We calculated the change in volume per atom, distance to the site's neighbours and substitution energy of 10 gallium-doped crystals. The method was PET-OMat-S, and the program was UPET.

```
crystal   crystal structure                                                                defect  change in volume (%)  mean distance to neighbours (Å)  substitution energy (eV)
AgSnSe2                R-3m                                            Ga-doped, cell of 28 atoms                −1.687                             2.73                     0.086
AuSn2                  Pbca                                            Ga-doped, cell of 24 atoms                −1.371                             2.77                     0.033
CdTe               wurtzite                                            Ga-doped, cell of 36 atoms                −0.473                             2.72                     0.613
ThNi2Ge2             I4/mmm  Ga-doped, +0.75% biaxial strain in the (001) plane, cell of 25 atoms                −0.022                             2.44                     0.366
SrAl2Si2              P-3m1                                            Ga-doped, cell of 30 atoms                 0.081                             2.55                     0.192
TiAlRu2             Heusler                                            Ga-doped, cell of 32 atoms                 0.102                             2.65                     0.600
Zn5SeS4                 I-4                                            Ga-doped, cell of 30 atoms                 0.294                             2.35                     1.065
SrCuO2               P4/mmm                                            Ga-doped, cell of 32 atoms                 0.884                             1.94                    −1.622
Si9GeC2                  Pm                                            Ga-doped, cell of 24 atoms                 1.130                             2.18                    −0.131
Si5PbC6                  Cm                                            Ga-doped, cell of 24 atoms                 1.574                             2.06                     1.559
```

The distance to the site's neighbours of Ga-doped AuSn2 is the largest in this set, at 2.77 Å. At the other end, Ga-doped SrCuO2 has a distance to the site's neighbours of 1.94 Å. Change in volume per atom and distance to the site's neighbours tend to move in opposite directions. Where the change in volume per atom is larger, the distance to the site's neighbours is usually smaller. An example against the trend is Ga-doped TiAlRu2. Its change in volume per atom of 0.102 % exceeds the −0.022 % of Ga-doped ThNi2Ge2. Its distance to the site's neighbours of 2.65 Å is nonetheless larger than that of Ga-doped ThNi2Ge2, which is 2.44 Å. The defects considered here carry no charge. Atoms removed or added are exchanged with the pure elements.